Below you will find band gap and effective electron mass of 18 crystals of space group R3m. The numbers come from PBE calculations run in SIESTA. The mean atomic mass in the table is not a calculated result. It follows directly from the formula.

<table>
<tr><th>crystal</th><th>mean atomic mass (u)</th><th>band gap (eV)</th><th>electron mass (mₑ)</th></tr>
<tr><td>CaMg2P2O8</td><td>21</td><td>4.11</td><td>0.425</td></tr>
<tr><td>Si4GeSnN8</td><td>30</td><td>2.11</td><td>0.295</td></tr>
<tr><td>Al8AsP7</td><td>32</td><td>1.25</td><td>0.328</td></tr>
<tr><td>Si4GePbN8</td><td>36</td><td>0.81</td><td>0.320</td></tr>
<tr><td>Ga3AlN4</td><td>37</td><td>1.97</td><td>0.174</td></tr>
<tr><td>ZnAlInO4</td><td>39</td><td>1.83</td><td>0.244</td></tr>
<tr><td>V3MnAg2O8</td><td>39</td><td>0.43</td><td>1.948</td></tr>
<tr><td>Mg5TeSeS3</td><td>42</td><td>1.24</td><td>0.226</td></tr>
<tr><td>Y3Sc3InN7</td><td>44</td><td>0.37</td><td>0.323</td></tr>
<tr><td>Al2GaIn4P7</td><td>57</td><td>0.76</td><td>0.103</td></tr>
<tr><td>Ga5As2P3</td><td>59</td><td>0.83</td><td>0.061</td></tr>
<tr><td>Mg2Hg2SeS3</td><td>78</td><td>0.78</td><td>0.099</td></tr>
<tr><td>NaAuBrCl</td><td>84</td><td>0.58</td><td>0.169</td></tr>
<tr><td>BaSrPI</td><td>96</td><td>1.81</td><td>0.512</td></tr>
<tr><td>Ti2Pt2SiGe</td><td>98</td><td>0.86</td><td>0.560</td></tr>
<tr><td>Mg3HgTe4</td><td>98</td><td>0.90</td><td>0.100</td></tr>
<tr><td>Tl3SbS3</td><td>119</td><td>1.57</td><td>0.367</td></tr>
<tr><td>HgPb3Te4</td><td>167</td><td>0.49</td><td>0.140</td></tr>
</table>

V3MnAg2O8 comes out on top for effective electron mass with 1.948 mₑ, while Ga5As2P3 sits at the bottom with 0.061 mₑ. We could not find any clear link between mean atomic mass and effective electron mass in these results. Crystals that contain oxygen (3 of them) average 0.872 mₑ in effective electron mass, compared with 0.252 mₑ for the remainder.